Calculated maximum atomic spin moment and minimum direct gap for crystals that contain phosphorus

This memo covers 6 crystals that contain phosphorus. For each one the table gives the maximum atomic spin moment and minimum direct gap, calculated with PBE in Quantum ESPRESSO.

```
crystal,max. spin moment of an atom (μB),minimum direct gap (eV)
Na2Mn2AsP (P4mm),3.294,0.5
CaLi3MnP3 (R-3),1.827,0.5
Mn2PI (R-3m),3.621,0.8
Mn2PBr (R-3m),3.636,1.0
Mn2PF (R-3m),3.672,1.0
Mn2PCl (R-3m),3.654,1.1
```

The maximum atomic spin moment ranges from 1.827 μB for CaLi3MnP3 to 3.672 μB for Mn2PF. Maximum atomic spin moment and minimum direct gap broadly move together. Most crystals with a larger maximum atomic spin moment also have a larger minimum direct gap. Not every crystal fits. Compared with Mn2PCl, Mn2PF has a larger maximum atomic spin moment (3.672 μB versus 3.654 μB) but a smaller minimum direct gap (1.0 eV versus 1.1 eV). Mn2PI and Mn2PCl differ little in maximum atomic spin moment (3.621 μB versus 3.654 μB) and clearly in minimum direct gap (0.8 eV versus 1.1 eV). The series Mn2PF 3.672 μB, Mn2PCl 3.654 μB, Mn2PBr 3.636 μB, Mn2PI 3.621 μB changes one element down a group of the periodic table, and each step lowers the maximum atomic spin moment.